# Change in volume per atom and distance to the site's neighbours of point defects in crystals that contain phosphorus

For 11 point defects in crystals that contain phosphorus we calculated the change in volume per atom and distance to the site's neighbours with PBEsol in the unnamed plane-wave code, and the table collects those values.

| crystal | crystal structure | defect | change in volume (%) | mean distance to neighbours (Å) |
|---|---|---|---|---|
| In5As4P | I-4 | 25% Te | 8.125 | 2.91 |
| ZnSnP2 | I-42d | 10% Te | 2.412 | 2.79 |
| AlP | NiAs type | Te-doped, −0.5% biaxial strain in the (0001) plane, cell of 72 atoms | 0.754 | 2.72 |
| MoP | WC type | Sr-doped, cell of 36 atoms | 3.215 | 2.62 |
| In6SbAsP4 | C222 | Cd-doped, cell of 24 atoms | −0.471 | 2.61 |
| GaAlP2 | P3m1 | 5.56% Se | 1.026 | 2.52 |
| Cu3PS4 | Pmn2_1 | 12.5% Sb | 4.549 | 2.50 |
| MgGeP2 | I-42d | 6.25% Ag | −0.412 | 2.46 |
| InHgPSe | R3m | 25% Ga | −2.936 | 2.43 |
| CdP2 | Pna2_1 | Zn-doped, cell of 24 atoms | −1.984 | 2.42 |
| SrPdP | P6_3/mmc | S-doped, cell of 24 atoms | −0.403 | 2.40 |

So distance to the site's neighbours and change in volume per atom tend to rise together, and a larger distance to the site's neighbours generally means a larger change in volume per atom. Not every crystal fits, though. Te-doped AlP has a distance to the site's neighbours of 2.72 Å against 2.50 Å for Cu3PS4 with 12.5% Sb, but its change in volume per atom, at 0.754 %, is smaller than the 4.549 % of Cu3PS4 with 12.5% Sb. Among these crystals, In5As4P with 25% Te has the largest change in volume per atom, 8.125 %, while InHgPSe with 25% Ga has the smallest, −2.936 %.